Calculated surface energy and mean nearest-neighbour distance of films that contain antimony

Using UPET and PET-MAD-S 1.6, we calculated the surface energy and mean nearest-neighbour distance of 10 films that contain antimony, and the table that follows lists them for each crystal.

| crystal | crystal structure | film | surface energy (J/m²) | mean nearest-neighbour distance (Å) |
|---|---|---|---|---|
| NaSbO3(10-11) | R-3 | 9.0 Å | 1.170 | 2.0142 |
| IrSbS(100) | Pmn2_1 | 9.6 Å | 1.575 | 2.3990 |
| Al3In2SbAs4(11-20) | R3m | 4.2 Å | 0.534 | 2.4632 |
| PtSbAs(001) | P2_13 | 15.6 Å | 1.021 | 2.5418 |
| Al4GaSb5(100) | Imm2 | 4.4 Å | 0.541 | 2.6117 |
| In2SbAs(010) | Cm | 13.4 Å | 0.494 | 2.6794 |
| In3Sb2As(100) | I-4m2 | 9.1 Å | 0.473 | 2.7251 |
| GeSb2Te4(10-11) | R-3m | 11.0 Å | 0.224 | 2.8126 |
| InSb(110) | zinc blende | 14.1 Å | 0.470 | 2.8160 |
| La2Sb(100) | I4/mmm | 7.0 Å | 0.860 | 3.2847 |

There is a general tendency in the table for the mean nearest-neighbour distance to decrease as the surface energy increases. You can see an exception in La2Sb(100) and In2SbAs(010): La2Sb(100) has the higher surface energy of the two, 0.860 J/m² compared with 0.494 J/m², and still its mean nearest-neighbour distance (3.2847 Å) is larger than that of In2SbAs(010) (2.6794 Å).

The surface energy is highest for IrSbS(100), at 1.575 J/m², and lowest for GeSb2Te4(10-11), at 0.224 J/m². A mean surface energy of 0.493 J/m² is found for the 4 crystals that contain indium, against 0.898 J/m² for all the others.